The table covers 10 films with (010) faces that contain boron. For each one it lists the surface energy and mean nearest-neighbour distance, as calculated in MACE with MACE-MPA-0.

| crystal | crystal structure | film | surface energy (J/m²) | mean nearest-neighbour distance (Å) |
|---|---|---|---|---|
| GaBSO2(010) | Ima2 | 13.5 Å | 0.275 | 1.673 |
| AlBN2(010) | Cm | 5.3 Å | 1.499 | 1.534 |
| FeNiB2(010) | Pmc2_1 | 7.8 Å | 2.290 | 1.914 |
| CoB(010) | Pnma | 4.6 Å | 2.656 | 1.967 |
| FeCoB2(010) | Pmc2_1 | 7.8 Å | 2.946 | 1.924 |
| FeB4(010) | Pnnm | 7.9 Å | 3.091 | 1.730 |
| CoNiB(010) | Ima2 | 9.8 Å | 3.114 | 2.053 |
| TiNbB2(010) | Amm2 | 9.9 Å | 3.134 | 2.075 |
| NbWB2(010) | Amm2 | 6.4 Å | 3.252 | 2.065 |
| VMnB2(010) | Amm2 | 6.0 Å | 3.264 | 1.950 |

In most cases, going to a crystal with a higher surface energy also brings a larger mean nearest-neighbour distance. FeB4(010) and CoB(010) run against this: FeB4(010) has the higher surface energy (3.091 J/m² against 2.656 J/m²), yet its mean nearest-neighbour distance is smaller (1.730 Å against 1.967 Å).

Here is a further case. Compare VMnB2(010), whose surface energy is 3.264 J/m², with CoNiB(010), whose surface energy is 3.114 J/m². Although VMnB2(010) has the higher surface energy, its mean nearest-neighbour distance of 1.950 Å is smaller than the 2.053 Å found for CoNiB(010). Of all the crystals listed, TiNbB2(010) has the largest mean nearest-neighbour distance (2.075 Å) and AlBN2(010) the smallest (1.534 Å).